We calculated the mean nearest-neighbour distance and surface energy for 10 films with (311) faces using PET-OMAD-S in UPET, and the results are gathered in the table.

```
crystal     crystal structure    film  mean nearest-neighbour distance (Å)  surface energy (J/m²)
Sr(311)                   bcc   8.0 Å                               3.9396                  0.350
In(311)                   fcc   9.7 Å                               3.1484                  0.455
LiCd(311)               Fd-3m   7.8 Å                               2.7411                  0.804
Al(311)                   fcc  10.9 Å                               2.7776                  1.108
Al2Pt(311)       antifluorite  10.7 Å                               2.4837                  1.823
SrB6(311)               Pm-3m   3.8 Å                               1.8242                  2.133
Nb(311)                   bcc   4.5 Å                               2.6551                  2.533
Rh(311)                   fcc  12.5 Å                               2.6104                  2.661
Ru(311)                   fcc  13.5 Å                               2.5856                  3.289
W(311)                    bcc   3.8 Å                               2.4589                  3.787
```

The surface energy spans a range from 0.350 J/m² for Sr(311) up to 3.787 J/m² for W(311), which mark the lowest and highest values in the set. By and large, the surface energy and the mean nearest-neighbour distance move in opposite directions here: where the surface energy is higher, the mean nearest-neighbour distance is usually smaller.

There are exceptions, Ru(311) among them. Its surface energy (3.289 J/m²) is higher than that of SrB6(311) (2.133 J/m²), while its mean nearest-neighbour distance (2.5856 Å) is larger than that of SrB6(311) (1.8242 Å). There is also an exception in Nb(311) relative to Al2Pt(311). Its surface energy of 2.533 J/m² is higher than the 1.823 J/m² of Al2Pt(311), but its mean nearest-neighbour distance of 2.6551 Å is larger than Al2Pt(311)'s 2.4837 Å.